Lattice parameter a, elastic constant C12 and maximum zone-centre phonon frequency without LO shift across crystals with the rock-salt structure that contain oxygen

The table below lists lattice parameter a, elastic constant C12 and maximum zone-centre phonon frequency without LO shift for 6 crystals with the rock-salt structure that contain oxygen. All values are calculated, using r2SCAN in VASP 6.6.1.

| crystal | a (Å) | C12 (GPa) | max. phonon at Γ, no LO shift (cm⁻¹) |
|---|---|---|---|
| SrO | 5.1695 | 48 | 217.4 |
| CaO | 4.8060 | 58 | 290.0 |
| CeO | 4.9636 | 66 | 359.8 |
| MgO | 4.1951 | 96 | 405.9 |
| ZnO | 4.2760 | 155 | 229.0 |
| CuO | 4.1923 | 187 | 378.3 |

Crystals with a larger lattice parameter a mostly have a lower maximum zone-centre phonon frequency without LO shift. It's a tendency, not a rule. The trend breaks for CeO and ZnO. Their lattice parameters a are 4.9636 Å and 4.2760 Å, their maximum zone-centre phonon frequencies without LO shift 359.8 cm⁻¹ and 229.0 cm⁻¹. So CeO has the larger lattice parameter a but a higher maximum zone-centre phonon frequency without LO shift.

MgO has the highest maximum zone-centre phonon frequency without LO shift, at 405.9 cm⁻¹. SrO has the lowest, at 217.4 cm⁻¹. The series MgO 405.9 cm⁻¹, CaO 290.0 cm⁻¹, SrO 217.4 cm⁻¹ changes just one element, down a group. The maximum zone-centre phonon frequency without LO shift drops each time.